None of the numbers in this table were measured. They are the density, maximum zone-centre phonon frequency without LO shift and formation energy of 7 crystals that contain titanium, computed with vdW-DF-cx in SIESTA 5.4.2.

| crystal | structure | density (g/cm³) | max. phonon at Γ, no LO shift (cm⁻¹) | formation energy (eV/atom) |
|---|---|---|---|---|
| TiPbSb2 | R3m | 5.78 | 257.40 | 0.231 |
| TiCu | WC type | 6.67 | 265.68 | 0.104 |
| TiPbSeO2 | P4/mmm | 7.42 | 357.18 | −1.803 |
| TiZnCu2S4 | I-42m | 4.08 | 415.72 | −0.905 |
| LiTiAlPd | F-43m | 5.43 | 453.82 | −0.555 |
| TiO2 | fluorite | 4.80 | 581.15 | −3.110 |
| TiIrO4 | Cmmm | 7.92 | 776.33 | −2.080 |

Of all the crystals in the table, TiIrO4 has the highest maximum zone-centre phonon frequency without LO shift, at 776.33 cm⁻¹, and TiPbSb2 has the lowest, at 257.40 cm⁻¹. As a rule of thumb, the maximum zone-centre phonon frequency without LO shift runs against the formation energy here. A crystal whose formation energy is higher mostly has a maximum zone-centre phonon frequency without LO shift that is lower. One exception is LiTiAlPd. Its formation energy of −0.555 eV/atom is higher than the −1.803 eV/atom of TiPbSeO2, but its maximum zone-centre phonon frequency without LO shift, at 453.82 cm⁻¹, is higher than that of TiPbSeO2, at 357.18 cm⁻¹. Of the crystals in the table, 3 contain oxygen. Their mean maximum zone-centre phonon frequency without LO shift is 571.55 cm⁻¹, against 348.15 cm⁻¹ for the others.